Crystals of three elements compared by longitudinal speed of sound, Poisson's ratio and lattice thermal conductivity at 300 K

VASP calculations with PBEsol gave the longitudinal speed of sound, Poisson's ratio and lattice thermal conductivity at 300 K of the 10 crystals of three elements in the table.

| crystal | structure | longitudinal speed of sound (km/s) | Poisson's ratio | lattice thermal conductivity at 300 K (W/(m K)) |
|---|---|---|---|---|
| RbYS2 | R-3m | 4.761 | 0.2436 | 4.16 |
| Mg3Te2S | I-4m2 | 4.156 | 0.3624 | 5.87 |
| Cd2HgS3 | Imm2 | 3.803 | 0.3724 | 2.36 |
| Ga2Se2S | Imm2 | 3.621 | 0.2319 | 7.65 |
| BNO4 | I-4 | 9.072 | 0.1827 | 71.02 |
| InTlTe2 | I4/mcm | 2.513 | 0.2560 | 0.46 |
| Al2InP3 | Imm2 | 6.377 | 0.2818 | 29.17 |
| GaAl3N4 | P-4m2 | 9.375 | 0.2565 | 115.42 |
| NaInS2 | R-3m | 4.789 | 0.2488 | 2.67 |
| CdTiO3 | R-3 | 6.360 | 0.3574 | 5.73 |

Sorting by longitudinal speed of sound roughly sorts by lattice thermal conductivity at 300 K as well, with higher lattice thermal conductivities at 300 K mostly among crystals of higher longitudinal speed of sound. Not every pair fits. Although the longitudinal speed of sound of NaInS2 is higher than that of Ga2Se2S (4.789 km/s, 3.621 km/s), its lattice thermal conductivity at 300 K, 2.67 W/(m K), is lower than the 7.65 W/(m K) of Ga2Se2S. Crystals that contain sulfur (5 in the table) average 4.54 W/(m K) in lattice thermal conductivity at 300 K, while the others average 44.36 W/(m K).